**Table of mean nearest-neighbour distance and density: crystals of two elements**

This table holds calculated mean nearest-neighbour distance and density for 7 crystals of two elements. The calculations were done in UPET at the PET-OMat-S level. Unlike the other columns, the mean atomic mass is taken from the formula, not from the calculations.

\begin{tabular}{lrrrr}
\hline
crystal & structure & mean nearest-neighbour distance (Å) & density (g/cm³) & mean atomic mass (u) \\
\hline
ScAg4 & I4/m & 2.930 & 8.7 & 95.3 \\
Ag3Ir & Pmm2 & 2.773 & 12.8 & 129.0 \\
ReMo2 & Fmmm & 2.719 & 13.5 & 126.0 \\
HfAs & rock salt & 2.710 & 10.6 & 126.7 \\
Mn3Ga & Cu3Au type & 2.577 & 8.0 & 58.6 \\
GaPd2 & Pnma & 2.577 & 10.4 & 94.2 \\
Cu3Ge & P-6m2 & 2.563 & 8.2 & 65.8 \\
\hline
\end{tabular}

The largest mean nearest-neighbour distance in the table belongs to ScAg4, at 2.930 Å. The smallest belongs to Cu3Ge, at 2.563 Å. If one sorts the crystals by mean atomic mass, the mean nearest-neighbour distance mostly increases along with it: a higher mean atomic mass tends to come with a larger mean nearest-neighbour distance. The tendency does not hold for HfAs and ScAg4. With 126.7 u against 95.3 u, HfAs has the higher mean atomic mass, but with 2.710 Å against 2.930 Å, its mean nearest-neighbour distance is smaller.